# Crystals of space group Imm2 that contain bromine: calculated density, lattice parameter b and lattice parameter a

We calculated the density, lattice parameter b and lattice parameter a of 7 crystals of space group Imm2 that contain bromine with PBEsol in Quantum ESPRESSO 7.5. The results are collected in the table below.

| crystal | density (g/cm³) | b (Å) | a (Å) |
|---|---|---|---|
| K2TiBr2Cl4 | 2.9 | 9.7516 | 7.0984 |
| Rb2TiBr2Cl4 | 3.4 | 10.0387 | 7.1827 |
| Cs2TiBr2Cl4 | 3.7 | 10.4146 | 7.3156 |
| CsRbGeI5Br | 4.8 | 7.8646 | 7.8117 |
| CsRbSiI5Br | 4.6 | 7.9277 | 7.8866 |
| CsRbPbI5Br | 5.0 | 8.0416 | 7.9755 |
| CsRbSnI5Br | 4.7 | 8.1056 | 8.0766 |

In general, the lattice parameter a is larger where the density is higher, although there are exceptions. Compare CsRbGeI5Br and CsRbSiI5Br. CsRbGeI5Br has the higher density, 4.8 g/cm³ against 4.6 g/cm³. Its lattice parameter a, however, is smaller: 7.8117 Å against 7.8866 Å.